**Maximum shift of a host atom and outward shift of the neighbours of zinc vacancies in crystals that contain oxygen**

For 13 zinc vacancies in crystals that contain oxygen, the maximum shift of a host atom and outward shift of the neighbours were calculated with MACE-MPA-0 using MACE, and the results are collected in the table below.

\begin{tabular}{lrrrr}
\hline
crystal & crystal structure & defect & max. shift of a host atom (Å) & mean outward shift of neighbours (Å) \\
\hline
Zn2Ni3O8 & P6\_3mc & Zn vacancy (6-fold site), cell of 25 atoms & 0.100 & 0.08 \\
Mg3ZnO4 & R-3m & Zn vacancy, cell of 31 atoms & 0.088 & 0.08 \\
Zn2GeSnO6 & R3 & Zn vacancy (site 2 of 2), cell of 39 atoms & 0.154 & 0.09 \\
ZnSiO3 & C2/m & Zn vacancy, cell of 29 atoms & 0.291 & 0.13 \\
InGaZnO4 & R3m & Zn vacancy, cell of 27 atoms & 0.186 & 0.17 \\
MgZn3O4 & P3m1 & Zn vacancy (site 2 of 3), cell of 31 atoms & 0.432 & 0.17 \\
Zn5CdO6 & P3m1 & Zn vacancy (site 3 of 5), cell of 47 atoms & 0.422 & 0.18 \\
MgZn7O8 & Cm & Zn vacancy (site 1 of 5), cell of 31 atoms & 0.291 & 0.19 \\
ZnO & wurtzite & Zn vacancy, cell of 35 atoms & 0.362 & 0.20 \\
MgZnO2 & P-4m2 & Zn vacancy, cell of 31 atoms & 0.204 & 0.20 \\
Mg3Zn4O7 & R3m & Zn vacancy (site 1 of 4), cell of 41 atoms & 0.345 & 0.22 \\
MgZn5O6 & P3m1 & Zn vacancy (site 5 of 5), cell of 35 atoms & 0.462 & 0.24 \\
Zn3GaInO6 & R3m & Zn vacancy (site 2 of 3), cell of 32 atoms & 0.297 & 0.25 \\
\hline
\end{tabular}

At 0.462 Å, the maximum shift of a host atom of the Zn vacancy in MgZn5O6 exceeds that of every other entry, and at 0.088 Å, the maximum shift of a host atom of the Zn vacancy in Mg3ZnO4 is below all the rest. Taken as a whole, the table suggests that a larger outward shift of the neighbours usually accompanies a larger maximum shift of a host atom. The Zn vacancy in MgZn3O4 and the Zn vacancy in MgZnO2 illustrate an exception: the maximum shift of a host atom of the Zn vacancy in MgZn3O4 (0.432 Å) is larger than that of the Zn vacancy in MgZnO2 (0.204 Å), but the outward shift of the neighbours of the Zn vacancy in MgZn3O4 (0.17 Å) is smaller than that of the Zn vacancy in MgZnO2 (0.20 Å). Another exception is found in the Zn vacancy in Zn5CdO6 and the Zn vacancy in Zn3GaInO6. Although the Zn vacancy in Zn5CdO6 has the larger maximum shift of a host atom, at 0.422 Å compared with 0.297 Å, its outward shift of the neighbours is smaller, being 0.18 Å against 0.25 Å for the Zn vacancy in Zn3GaInO6.